# Density and volume per atom of crystals that contain hafnium

The density and volume per atom listed here for 12 crystals that contain hafnium are calculated values. We obtained them with PBE in VASP. Keep in mind that the mean atomic mass is fixed by the formula alone and is not a calculated result.

| crystal | structure | mean atomic mass (u) | density (g/cm³) | volume per atom (Å³) |
|---|---|---|---|---|
| Ca2Hf | Pn-3m | 86.22 | 2.72 | 52.69 |
| LaHfSb3 | cubic perovskite | 136.54 | 5.72 | 39.62 |
| ZrHfSe3 | R-3m | 101.33 | 6.45 | 26.09 |
| Hf3Br | Im-3m | 153.84 | 10.92 | 23.39 |
| HfGa2As2 | P-3m1 | 93.56 | 7.09 | 21.90 |
| HfN | P6/mmm | 96.25 | 7.90 | 20.22 |
| ZrHf2Ge3 | P6/mmm | 111.02 | 9.13 | 20.19 |
| HfBiH2 | P-6m2 | 97.37 | 11.22 | 14.41 |
| ZrHf2C3 | I4/mmm | 80.71 | 10.56 | 12.69 |
| HfB2 | Ama2 | 66.70 | 9.32 | 11.89 |
| HfF5 | P-62m | 45.58 | 7.64 | 9.91 |
| HfB5C2 | P6/mmm | 32.07 | 6.17 | 8.63 |

- The largest volume per atom here is that of Ca2Hf, 52.69 Å³, and the smallest is that of HfB5C2, 8.63 Å³.
- As a rule, the volume per atom is larger where the mean atomic mass is higher. This is a tendency, not a strict law.
- ZrHf2Ge3 and Ca2Hf are an example where the tendency fails: the mean atomic mass of ZrHf2Ge3 is higher (111.02 u against 86.22 u), and still its volume per atom, 20.19 Å³, is smaller than the 52.69 Å³ found for Ca2Hf.